Below are the work function and density of states near the Fermi level of 8 films with (001) faces. They were calculated, not measured. The method was PBEsol, and the program was SIESTA. Before these calculations, all structures were relaxed with PBE.

```
crystal	crystal structure	film	work function (eV)	DOS within 0.2 eV of the Fermi level (states/eV per atom)
HfTaWC3(001)	–	10 Å, W at the surface	4.7	0.336
ZrTi2N3(001)	Immm	9.3 Å	3.3	0.360
PdSb2(001)	Pa-3	9.8 Å	4.4	0.420
HfTi4N5(001)	I4/m	8.7 Å	2.6	0.448
FeB(001)	Pnma	8.0 Å	4.7	0.642
Fe2N(001)	Pbcn	9.5 Å	3.5	0.974
W(001)	bcc	6.4 Å	3.6	1.191
AlCo2Cu2(001)	I4/mmm	7.3 Å	4.4	1.244
```

Sorting the crystals by work function does not put them in any clear order of density of states near the Fermi level. Taken together, the 3 crystals that contain nitrogen average 3.1 eV in work function. The remaining crystals average 4.4 eV.